### The maximum atomic spin moment and gap between filled and empty levels of point defects in crystals that contain strontium

This step of the workflow collects the maximum atomic spin moment and gap between filled and empty levels of 16 point defects in crystals that contain strontium, each calculated with HSE06 using VASP 6.6.1. The crystal structures used here were relaxed beforehand with r2SCAN.

\begin{tabular}{lrrrr}
\hline
crystal & crystal structure & defect & max. spin moment of an atom (μB) & gap between filled and empty levels (eV) \\
\hline
SrO & rock salt & Si-doped, cell of 32 atoms & 0.509 & 0.000 \\
SrNi4O8 & R-3m & Pd-doped, cell of 26 atoms & 0.880 & 1.615 \\
SrTiO3 & I4/mcm & Lu-doped, cell of 40 atoms & 0.092 & 0.000 \\
Sr3GeO5 & P-43m & Al-doped, cell of 36 atoms & 0.203 & 0.000 \\
SrBi2O6 & P-31m & Ti-doped, cell of 27 atoms & 0.160 & 0.000 \\
SrTa2O6 & P4/mmm & Ta vacancy, cell of 35 atoms & 0.355 & 2.725 \\
SrMoO4 & I4\_1/a & Ti-doped, cell of 24 atoms & 0.686 & 1.888 \\
Sr3AlO4F & I4/mcm & Ge-doped, cell of 36 atoms & 0.190 & 0.944 \\
Sr6GaN5 & P6\_3/mcm & C-doped, cell of 24 atoms & 0.352 & 1.149 \\
SrCuSeF & P4/nmm & Sb-doped, cell of 32 atoms & 0.285 & 0.000 \\
SrRu2O6 & P-31m & Ir-doped, cell of 27 atoms & 2.028 & 0.998 \\
BaSr2Ti3O9 & P-3m1 & Ti vacancy (site 1 of 2), cell of 29 atoms & 0.580 & 1.237 \\
SrHfO3 & I4/mcm & Na-doped, cell of 30 atoms & 0.107 & 0.000 \\
SrAlGaS4 & P4/nbm & Hg-doped, cell of 28 atoms & 0.129 & 0.000 \\
SrS3 & Aea2 & 25\% Lu & 0.198 & 0.868 \\
SrCaO2 & R-3m & As-doped, cell of 28 atoms & 0.366 & 1.068 \\
\hline
\end{tabular}

As a general tendency, the maximum atomic spin moment and the gap between filled and empty levels rise together: crystals whose maximum atomic spin moment is larger usually have a larger gap between filled and empty levels. This does not hold for Ir-doped SrRu2O6 and the Ta vacancy in SrTa2O6. Although Ir-doped SrRu2O6 has the larger maximum atomic spin moment of the two (2.028 μB against 0.355 μB), its gap between filled and empty levels is smaller, at 0.998 eV against 2.725 eV. Likewise, Si-doped SrO has a larger maximum atomic spin moment than Ge-doped Sr3AlO4F (0.509 μB and 0.190 μB), while its gap between filled and empty levels is smaller than that of Ge-doped Sr3AlO4F (0.000 eV and 0.944 eV). Although the Ta vacancy in SrTa2O6 and C-doped Sr6GaN5 are close in maximum atomic spin moment (0.355 μB and 0.352 μB), their gap between filled and empty levels is clearly not the same, at 2.725 eV for the Ta vacancy in SrTa2O6 and 1.149 eV for C-doped Sr6GaN5.